Using VASP, I obtained the minimum direct gaps of 11 crystals that contain tellurium at the r2SCAN level. These calculated values are listed in the table. The crystal structures were relaxed beforehand with PBEsol. The mean atomic mass column requires no calculation, as it is determined by the formula of each crystal.

```
crystal     structure  mean atomic mass (u)  minimum direct gap (eV)
SnPbTeSe          R3m                133.12                     0.27
AuSbTe2O8          P2                 58.49                     1.02
Ag2SnPbTe4        I-4                131.51                     0.83
Cs6ZnSnTe6         Cm                124.80                     1.45
LiBiTeSe       Pmn2_1                105.62                     1.22
Pb5Te2S3         R-3m                138.74                     0.76
Be4TeO7         F-43m                 22.97                     2.15
MgPbTeSe          R3m                109.52                     1.43
Zn3Te2S          P3m1                 80.57                     0.90
Pb7TeSe6         C2/m                146.56                     0.61
GaCu2BTe4         I-4                 89.75                     1.32
```

Crystals with a larger minimum direct gap tend to have a lower mean atomic mass, although the trend is not strict. The trend breaks down for Cs6ZnSnTe6 relative to AuSbTe2O8. Its minimum direct gap is larger, at 1.45 eV against 1.02 eV, but its mean atomic mass is higher, at 124.80 u against 58.49 u.

The calculated minimum direct gap is smallest for SnPbTeSe, with 0.27 eV, and largest for Be4TeO7, with 2.15 eV. The 5 crystals that contain lead have a mean minimum direct gap of 0.78 eV, compared with 1.34 eV for the remaining ones.